## Calculated net spin moment per atom, degree of spin polarisation near the Fermi level and density of states near the Fermi level for crystals that contain chromium

Let's look at 9 crystals that contain chromium. We use VASP 6.6.1 with PW91 to calculate their net spin moment per atom, degree of spin polarisation near the Fermi level and density of states near the Fermi level, and the table sums them up. We don't relax the structures in these runs. That step uses PBE, a different method, and happens first.

```json
[
  {"crystal": "CrAu4", "structure": "I4/m", "net moment per atom (μB)": 0.76, "degree of spin polarisation (%)": 29.71, "DOS within 0.2 eV of the Fermi level (states/eV per atom)": 0.5},
  {"crystal": "Hf4Cr2CN", "structure": "P-3m1", "net moment per atom (μB)": 0.57, "degree of spin polarisation (%)": 0.11, "DOS within 0.2 eV of the Fermi level (states/eV per atom)": 0.6},
  {"crystal": "Ti4Cr2CN", "structure": "P-3m1", "net moment per atom (μB)": 0.52, "degree of spin polarisation (%)": 1.99, "DOS within 0.2 eV of the Fermi level (states/eV per atom)": 0.7},
  {"crystal": "Sc2CrSiN4", "structure": "P-6m2", "net moment per atom (μB)": 0.39, "degree of spin polarisation (%)": 14.21, "DOS within 0.2 eV of the Fermi level (states/eV per atom)": 0.4},
  {"crystal": "Ba2MnCrO6", "structure": "P-3m1", "net moment per atom (μB)": 0.36, "degree of spin polarisation (%)": 78.12, "DOS within 0.2 eV of the Fermi level (states/eV per atom)": 0.5},
  {"crystal": "Ti4CrN5", "structure": "R-3m", "net moment per atom (μB)": 0.20, "degree of spin polarisation (%)": 1.42, "DOS within 0.2 eV of the Fermi level (states/eV per atom)": 0.4},
  {"crystal": "Ca2TiCrO6", "structure": "P4/mmm", "net moment per atom (μB)": 0.20, "degree of spin polarisation (%)": 95.48, "DOS within 0.2 eV of the Fermi level (states/eV per atom)": 0.3},
  {"crystal": "CrHg2O4", "structure": "I4/mmm", "net moment per atom (μB)": 0.13, "degree of spin polarisation (%)": 11.68, "DOS within 0.2 eV of the Fermi level (states/eV per atom)": 0.4},
  {"crystal": "MnCrB8", "structure": "C2/m", "net moment per atom (μB)": 0.06, "degree of spin polarisation (%)": 29.88, "DOS within 0.2 eV of the Fermi level (states/eV per atom)": 0.2}
]
```

If we scan the net spin moment per atom column, CrAu4 comes out on top and MnCrB8 ends up at the bottom. The table shows a clear tendency. Crystals whose net spin moment per atom is larger mostly have a density of states near the Fermi level that is higher too. CrAu4 breaks this: its net spin moment per atom is 0.76 μB against 0.52 μB for Ti4Cr2CN, so it has the larger net spin moment per atom, yet its density of states near the Fermi level of 0.5 states/eV per atom is lower than the 0.7 states/eV per atom of Ti4Cr2CN.